## Crystals of three elements: formation energy, volume per atom, maximum zone-centre phonon frequency without LO shift and minimum optical phonon frequency

The table lists the formation energy, volume per atom, maximum zone-centre phonon frequency without LO shift and minimum optical phonon frequency of 13 crystals of three elements. All values were calculated with PET-OMat-S in UPET.

```
crystal    structure  formation energy (eV/atom)  volume per atom (Å³)  max. phonon at Γ, no LO shift (cm⁻¹)  min. optical phonon at Γ (cm⁻¹)
Ge4Se5S3          C2                      -0.279                  28.4                                 364.0                            27.43
Zr2Pb3S7      I4/mmm                      -0.858                  25.6                                 364.5                          -106.33
Sc2NiSe4      spinel                      -1.162                  23.2                                 272.6                            62.55
Si2GeP4       P2_1/m                       0.129                  22.6                                 507.6                          -115.73
CuAuTe2         R-3m                       0.004                  22.5                                 125.8                           -57.24
Al2AsP          P3m1                      -0.546                  22.2                                 403.9                            86.39
Fe3Ni3Se4         Cm                      -0.063                  16.6                                 254.3                            66.18
Ir2SiGe       Pmn2_1                      -0.494                  15.3                                 382.7                            81.05
Pd8Si3Ge          Pm                      -0.650                  14.7                                 389.8                            59.50
AlIn3N4           Cm                      -0.276                  14.6                                 615.8                            90.44
Si3Pb2C5        P3m1                       0.690                  13.6                                 837.8                            47.78
TaSiC2            Pm                       0.062                  12.4                                 780.1                            53.87
Zr2Ti3N5        Immm                      -1.746                  10.7                                 562.2                           129.65
```

The volume per atom of Ge4Se5S3 is the largest in this set, at 28.4 Å³. At the other end, Zr2Ti3N5 has a volume per atom of 10.7 Å³. Volume per atom and maximum zone-centre phonon frequency without LO shift tend to move in opposite directions. Where the volume per atom is larger, the maximum zone-centre phonon frequency without LO shift is usually lower. The trend does not hold for Ge4Se5S3 and CuAuTe2. Ge4Se5S3 has a larger volume per atom than CuAuTe2 (28.4 Å³ and 22.5 Å³). Its maximum zone-centre phonon frequency without LO shift of 364.0 cm⁻¹ is still higher than the 125.8 cm⁻¹ of CuAuTe2. 3 crystals in the table contain selenium. Their mean volume per atom is 22.7 Å³. The remaining crystals average 17.4 Å³. Si2GeP4 and CuAuTe2 are almost equal in volume per atom. They are far apart in maximum zone-centre phonon frequency without LO shift: 507.6 cm⁻¹ against 125.8 cm⁻¹. Their values of volume per atom are 22.6 Å³ and 22.5 Å³. In the table of phonon frequencies, imaginary frequencies are listed as negative numbers. Where such a value appears, the structure is not stable as given.